Crystals that contain silicon: effective electron mass and minimum direct gap

The table holds calculated effective electron mass and minimum direct gap. It covers 7 crystals that contain silicon. The method is r2SCAN+D3(BJ), and the program is VASP 6.6.1. Geometries were taken from a PBE relaxation done beforehand.

| crystal | structure | electron mass (mₑ) | minimum direct gap (eV) |
|---|---|---|---|
| SiGeSn2O8 | P2/m | 0.240 | 1.8 |
| Ga2SiO5 | Pnnm | 0.360 | 3.8 |
| MgSiO3 | C2/m | 0.428 | 5.5 |
| Si3GeO8 | C2/m | 0.435 | 4.3 |
| SiO2 | I-4 | 0.570 | 6.3 |
| SiO2 | I4/mmm | 0.603 | 6.0 |
| Ca2SiCO6 | R32 | 0.706 | 4.6 |

Where the minimum direct gap is larger, the effective electron mass is usually larger too. SiO2 (I-4) and Ca2SiCO6 run against this tendency. The minimum direct gap of SiO2 (I-4) is larger, at 6.3 eV against 4.6 eV. Yet its effective electron mass is smaller, at 0.570 mₑ against 0.706 mₑ. The effective electron mass ranges from 0.240 mₑ for SiGeSn2O8 to 0.706 mₑ for Ca2SiCO6.